**Calculated density and lattice parameter a for crystals of space group P6_3/mcm**

The table below lists 10 crystals of space group P6_3/mcm with their density and lattice parameter a. All of these values come from PBE calculations run in the unnamed code.

| crystal | density (g/cm³) | a (Å) |
|---|---|---|
| Zr5AuSn3 | 8.5 | 8.77 |
| Ta5Ge3 | 13.8 | 7.65 |
| Sr6GaN5 | 4.3 | 6.71 |
| La5Sb3 | 6.7 | 9.56 |
| Zr5CuSn3 | 7.6 | 8.67 |
| W5Ge3 | 15.2 | 7.44 |
| Ti5Ge3 | 5.8 | 7.58 |
| Zr5CuPb3 | 9.5 | 8.78 |
| Y5Si3H | 4.5 | 8.46 |
| Hf5Ge3 | 12.0 | 8.00 |

Of all the crystals here, W5Ge3 has the highest density, at 15.2 g/cm³, and Sr6GaN5 has the lowest, at 4.3 g/cm³. Sorting by lattice parameter a tells you little about the density. The two don't follow each other in any obvious way in this set. Ta5Ge3 and Ti5Ge3 have nearly the same lattice parameter a, 7.65 Å and 7.58 Å, but their density differs clearly: 13.8 g/cm³ against 5.8 g/cm³.